Using rSCAN in VASP, we calculated the mean nearest-neighbour distance and density of 11 crystals that contain tin, and the results are listed below. Mean atomic mass needs no calculation of the crystal. It is fixed by the formula.

\begin{tabular}{lrrrr}
\hline
crystal & structure & mean nearest-neighbour distance (Å) & density (g/cm³) & mean atomic mass (u) \\
\hline
SrAl2SnO6 & P4/mmm & 1.981 & 5.840 & 36 \\
Si4Sn5C7 & P3m1 & 2.035 & 5.371 & 49 \\
BaSnO3 & cubic perovskite & 2.241 & 7.118 & 61 \\
SiSn & Iba2 & 2.486 & 4.922 & 73 \\
Ni3Sn & Pmmn & 2.529 & 9.785 & 74 \\
SiGe5Sn2 & P3m1 & 2.495 & 5.101 & 79 \\
GeSn & Imm2 & 2.621 & 5.484 & 96 \\
Pd3Sn & Cu3Au type & 2.832 & 11.324 & 109 \\
CsSnI2Br & P4/mmm & 3.275 & 4.244 & 117 \\
CsSnI3 & cubic perovskite & 3.386 & 4.294 & 126 \\
Ge3Sn2Pb7 & P3m1 & 2.800 & 7.393 & 159 \\
\hline
\end{tabular}

The table spans density values from 4.244 g/cm³ for CsSnI2Br up to 11.324 g/cm³ for Pd3Sn. For these crystals, mean nearest-neighbour distance and density do not follow each other in any clear way. A similar mean nearest-neighbour distance does not guarantee a similar density. For SiSn the values are 2.486 Å and 4.922 g/cm³, for Ni3Sn they are 2.529 Å and 9.785 g/cm³.